# Computed gap between filled and empty levels and maximum atomic spin moment for point defects in crystals that contain silicon

The values below are calculated with mBJ in VASP 6.6.1 and cover the gap between filled and empty levels and maximum atomic spin moment of 10 point defects in crystals that contain silicon. A relaxation with PBE provides the crystal structures used here.

```
crystal    crystal structure                                                                     defect  gap between filled and empty levels (eV)  max. spin moment of an atom (μB)
SiGeO4                C222_1                                                                    6.25% N                                     5.067                             0.613
Si2PbN4                I-42d                                                 Al-doped, cell of 28 atoms                                     0.000                             0.084
Si2GeN4                   Pm                                 Ge vacancy (site 1 of 2), cell of 27 atoms                                     1.559                             0.613
SnSiO4                    P2                                                                    8.33% N                                     3.571                             0.640
LiSi2N3               Cmc2_1                                                 Sb-doped, cell of 36 atoms                                     1.206                             0.292
SiO2                  rutile                                                                      25% N                                     3.238                             0.644
Hf2SiSnO8              I-4m2                                                  B-doped, cell of 48 atoms                                     0.205                             0.254
SiSn3O8                 Cmmm                                                  N-doped, cell of 24 atoms                                     2.510                             0.657
Ge2SiN4                   Cc                                               Si vacancy, cell of 27 atoms                                     1.911                             0.592
SiC7                   P-42m  H interstitial, +0.8% biaxial strain in the (001) plane, cell of 33 atoms                                     1.417                             0.399
```

In most cases, the crystal with the larger maximum atomic spin moment also has the larger gap between filled and empty levels. Compared with SiGeO4 with 6.25% N, N-doped SiSn3O8 has a larger maximum atomic spin moment (0.657 μB against 0.613 μB) but a smaller gap between filled and empty levels (2.510 eV against 5.067 eV), contrary to the trend.

Separating the 3 crystals that contain germanium from the rest gives mean values of maximum atomic spin moment of 0.606 μB and 0.424 μB, respectively. N-doped SiSn3O8 has the largest maximum atomic spin moment in the table (0.657 μB), and Al-doped Si2PbN4 has the smallest maximum atomic spin moment (0.084 μB).